## Calculated minimum direct gaps for crystals of space group P-62m

This table gives 9 crystals of space group P-62m with their minimum direct gaps, calculated in VASP 6.6.1 with HSE06. All structures had been relaxed with PBEsol before these calculations. The mean atomic mass is fixed by the formula and is not a result of the runs.

| crystal | minimum direct gap (eV) | mean atomic mass (u) |
|---|---|---|
| K5AgTe3 | 1.95 | 76.2 |
| K5LiSe3 | 2.31 | 48.8 |
| K5NaSe3 | 2.05 | 50.6 |
| K5CuSe3 | 1.67 | 55.1 |
| K5AgS3 | 2.18 | 44.4 |
| BaLiP | 1.40 | 58.4 |
| Lu3Te3N | 1.17 | 131.7 |
| SrP | 1.85 | 59.3 |
| K5AgSe3 | 2.00 | 60.0 |

Of all entries, K5LiSe3 has the largest minimum direct gap, 2.31 eV, and Lu3Te3N the smallest minimum direct gap, 1.17 eV. A larger minimum direct gap generally goes with a lower mean atomic mass here, though not in every case. Compare K5AgTe3 and BaLiP. K5AgTe3 has a larger minimum direct gap (1.95 eV vs 1.40 eV), but its mean atomic mass is higher: 76.2 u vs 58.4 u. The same holds for K5AgSe3 and K5CuSe3, with 2.00 eV and 1.67 eV for minimum direct gap, and 60.0 u and 55.1 u for mean atomic mass. So K5AgSe3 combines the larger minimum direct gap with the higher mean atomic mass. K5AgS3 2.18 eV, K5AgSe3 2.00 eV, K5AgTe3 1.95 eV: going down the group, minimum direct gap decreases each time. Mean minimum direct gap: 2.03 eV for the 6 crystals that contain potassium, 1.47 eV for the others.